Ionisation energy and surface energy for films that contain zinc

For 9 films that contain zinc, the ionisation energy and surface energy were calculated with LDA in CP2K. The values are given below.

```
crystal	crystal structure	film	ionisation energy (eV)	surface energy (J/m²)
Zn2SeS(11-20)	R3m	3.9 Å	5.93	0.480
ZnSe(10-10)	wurtzite	10.3 Å	5.65	0.471
ZnCdSe2(010)	Pmc2_1	21.6 Å	5.60	0.431
Zn2TeSe(11-20)	P3m1	6.2 Å	5.71	0.398
ZnTe(110)	zinc blende	4.3 Å	5.43	0.358
ZnHgSe2(11-20)	R3m	8.3 Å	5.58	0.339
ZnCdTe2(11-20)	P3m1	6.6 Å	5.57	0.328
ZnBi(001)	Pbca	8.3 Å	4.34	0.293
HgZnTe2(11-20)	R3m	4.4 Å	5.33	0.261
```

The highest surface energy in the table is found for Zn2SeS(11-20) (0.480 J/m²), the lowest for HgZnTe2(11-20) (0.261 J/m²). As a rule, the ionisation energy rises with the surface energy in this table. An exception is ZnSe(10-10): its surface energy is higher than that of Zn2TeSe(11-20) (0.471 J/m² against 0.398 J/m²), yet its ionisation energy is lower (5.65 eV against 5.71 eV). Mean surface energy: 0.424 J/m² for the 5 crystals that contain selenium, 0.310 J/m² for all others.